## Table: volume per atom and density of crystals of space group P-3m1

Calculations with r2SCAN in the unnamed code gave the volume per atom and density listed here. The table holds 14 crystals of space group P-3m1. Unlike the other columns, the mean atomic mass is not computed. The formula gives it.

| crystal | volume per atom (Å³) | density (g/cm³) | mean atomic mass (u) |
|---|---|---|---|
| CuAu3Sn4 | 21.8 | 10.75 | 141.16 |
| Hf8Mo4CN3 | 15.6 | 12.43 | 116.61 |
| CaZn2Sb2 | 25.5 | 5.40 | 82.87 |
| Nb4Ru2CN | 13.7 | 9.06 | 74.97 |
| Zr8Mo4CN3 | 16.1 | 7.54 | 72.98 |
| TiAlWC | 13.4 | 8.38 | 67.67 |
| Al3Rh2 | 15.3 | 6.24 | 57.35 |
| Co2IrSi6 | 13.4 | 6.60 | 53.18 |
| Ti8Mo4CN3 | 13.2 | 6.48 | 51.30 |
| ZrCrN2 | 10.8 | 6.59 | 42.81 |
| Zr2NbO6 | 10.7 | 6.37 | 41.26 |
| MgSc2HfO6 | 12.2 | 5.31 | 38.87 |
| ScAlInN3 | 10.8 | 5.88 | 38.13 |
| La2ScAl3O9 | 10.4 | 5.83 | 36.51 |

The volume per atom ranges from 10.4 Å³ for La2ScAl3O9 to 25.5 Å³ for CaZn2Sb2. There is a tendency here. A higher mean atomic mass mostly means a larger volume per atom. Compare ZrCrN2 with MgSc2HfO6. ZrCrN2 has the higher mean atomic mass: 42.81 u against 38.87 u. Its volume per atom is smaller, though: 10.8 Å³ against 12.2 Å³. For the 3 crystals that contain oxygen, the mean volume per atom comes to 11.1 Å³. For all other crystals, it comes to 15.4 Å³. Consider Ti8Mo4CN3 13.2 Å³, Zr8Mo4CN3 16.1 Å³, Hf8Mo4CN3 15.6 Å³. Here the volume per atom changes direction along the group.

Not all of these crystals need to exist in practice. Calculations like these do not settle that, and some are only on paper.